The values of defect formation energy and maximum shift of a host atom in the table come from PET-OMat-S calculations in UPET on 18 point defects in crystals that contain yttrium.

```
crystal        crystal structure                                                                  defect  defect formation energy (eV)  max. shift of a host atom (Å)
YCo2Ge2                   I4/mmm                                             Y vacancy, cell of 24 atoms                         3.687                            0.1
YPt3                  Cu3Au type                                      Pt-on-Y antisite, cell of 32 atoms                         0.556                            0.1
Y2Sc3N5                     C2/m                      N vacancy (next to 2 Sc and 4 Y), cell of 29 atoms                         3.298                            0.1
Y3InN4                      R-3m  In vacancy, +1.2% biaxial strain in the (0001) plane, cell of 31 atoms                         4.665                            0.1
YSc2Al2InN6                   P1                       In-on-Sc antisite (site 1 of 2), cell of 36 atoms                         3.626                            0.1
YAl2In2N5                    R3m                       Al-on-In antisite (site 2 of 2), cell of 40 atoms                        -2.269                            0.2
LaYTa2O8                      C2                                       Cu interstitial, cell of 25 atoms                         3.626                            0.2
YSc2InN4                    Pmm2                                             Y vacancy, cell of 31 atoms                         8.901                            0.2
YPtBi               half-Heusler                                       Bi interstitial, cell of 25 atoms                         3.596                            0.2
Y2CS                        R-3m                                             Y vacancy, cell of 27 atoms                         6.571                            0.2
YCu3Te3                      R-3                                            Cu vacancy, cell of 27 atoms                        -0.199                            0.3
YRuBi               half-Heusler                                     Bi-on-Ru antisite, cell of 24 atoms                        -0.325                            0.4
Y3ScAl4In4N12               P3m1                              In vacancy (site 1 of 2), cell of 23 atoms                         3.996                            0.4
LaYAl2O6                     R32                                      Al-on-Y antisite, cell of 40 atoms                         4.150                            0.4
YTaSi2O8                   I-4m2                              Si vacancy (site 1 of 2), cell of 35 atoms                        10.797                            0.5
YB6                        Pm-3m                                        C interstitial, cell of 29 atoms                         3.459                            0.5
YSc2AlN4                      P2                        Al-on-Y antisite (site 2 of 2), cell of 32 atoms                         1.754                            0.7
YMg                        P-6m2                      Y vacancy (next to 3 Mg and 9 Y), cell of 23 atoms                         1.250                            0.9
```

The defect formation energy ranges from -2.269 eV for the Al-on-In antisite in YAl2In2N5 to 10.797 eV for the Si vacancy in YTaSi2O8. Sorting by the defect formation energy leaves the maximum shift of a host atom without any clear pattern. For the 3 crystals that contain oxygen, the mean defect formation energy is 6.191 eV, while the remaining crystals average 2.838 eV.

The defects are neutral, and their energies refer to atoms exchanged with the pure elements.